For this exercise I calculated the band gap and formation energy of 9 crystals of space group Pnma with PBE, running CP2K, and collected the results in the table below.

```
crystal	band gap (eV)	formation energy (eV/atom)
Al2SiO5	4.94	-2.90
Al2GeO5	3.57	-2.43
LaInO3	2.65	-2.43
Al2SnO5	2.41	-2.30
CsSnI3	2.08	-1.10
ZrNbP	0.00	-0.85
MnP	0.00	-0.61
PdSi	0.00	-0.52
VSi	0.00	-0.39
```

As a rule, where the formation energy is higher, the band gap is smaller. The 4 crystals that contain oxygen have a mean band gap of 3.39 eV. For the others the mean is 0.42 eV.